Computed change in volume per atom, density of states near the Fermi level and distance to the site's neighbours across point defects in crystals that contain niobium

For 8 point defects in crystals that contain niobium, we calculated change in volume per atom, density of states near the Fermi level and distance to the site's neighbours with rVV10, using the unnamed plane-wave code. The results are given in the following table.

<table>
<tr><th>crystal</th><th>crystal structure</th><th>defect</th><th>change in volume (%)</th><th>DOS within 0.4 eV of the Fermi level (states/eV per atom)</th><th>mean distance to neighbours (Å)</th></tr>
<tr><td>NbSn2Se3S3</td><td>P3m1</td><td>Te-doped, cell of 36 atoms</td><td>1.0</td><td>0.29</td><td>2.877</td></tr>
<tr><td>NbMoTe4</td><td>P-6m2</td><td>W-doped, cell of 24 atoms</td><td>0.1</td><td>0.46</td><td>2.779</td></tr>
<tr><td>NbSe2</td><td>P6_3/mmc</td><td>Ta-doped, cell of 24 atoms</td><td>0.0</td><td>0.73</td><td>2.628</td></tr>
<tr><td>NbS2</td><td>CdI2 type</td><td>N-doped, cell of 27 atoms</td><td>−0.1</td><td>0.49</td><td>2.024</td></tr>
<tr><td>NbS3</td><td>P-1</td><td>Zr-doped, cell of 32 atoms</td><td>−0.5</td><td>0.24</td><td>2.639</td></tr>
<tr><td>NbMoS4</td><td>P-6m2</td><td>Re-doped, +3% biaxial strain in the (0001) plane, cell of 24 atoms</td><td>−0.9</td><td>0.46</td><td>2.439</td></tr>
<tr><td>NbTe2</td><td>CdI2 type</td><td>12.5% Bi</td><td>−0.9</td><td>0.70</td><td>2.980</td></tr>
<tr><td>NbMoSe4</td><td>Pmma</td><td>25% Fe</td><td>−2.0</td><td>0.44</td><td>2.491</td></tr>
</table>

The density of states near the Fermi level does not follow the distance to the site's neighbours in any evident way for this set of crystals. At the upper end of the density of states near the Fermi level column stands Ta-doped NbSe2 with 0.73 states/eV per atom. At the lower end stands Zr-doped NbS3 with 0.24 states/eV per atom.